# Calculated lattice parameter a and lattice parameter b of crystals of space group Pmm2 that contain iodine

The following data cover 6 crystals of space group Pmm2 that contain iodine. Their lattice parameter a and lattice parameter b were calculated with r2SCAN, using GPAW 26.7.0. The mean atomic mass is not a calculated result but follows from the formula.

| crystal | mean atomic mass (u) | a (Å) | b (Å) |
|---|---|---|---|
| SrCaAsI | 82.4 | 4.886 | 4.9827 |
| BaPbPI | 125.6 | 4.331 | 5.2323 |
| MgZnPI | 61.9 | 4.131 | 4.3247 |
| MgCoPI | 60.3 | 3.854 | 4.2902 |
| MgNiPI | 60.2 | 3.764 | 4.2864 |
| MgCuPI | 61.4 | 3.714 | 4.3087 |

Without a single exception, a crystal ranked higher by mean atomic mass is also ranked higher by lattice parameter b. At 5.2323 Å, the lattice parameter b of BaPbPI is the largest in the table. The lattice parameter b of MgNiPI, at 4.2864 Å, is the smallest.

These results say nothing about whether each crystal can be synthesised, and some of the structures exist only in theory.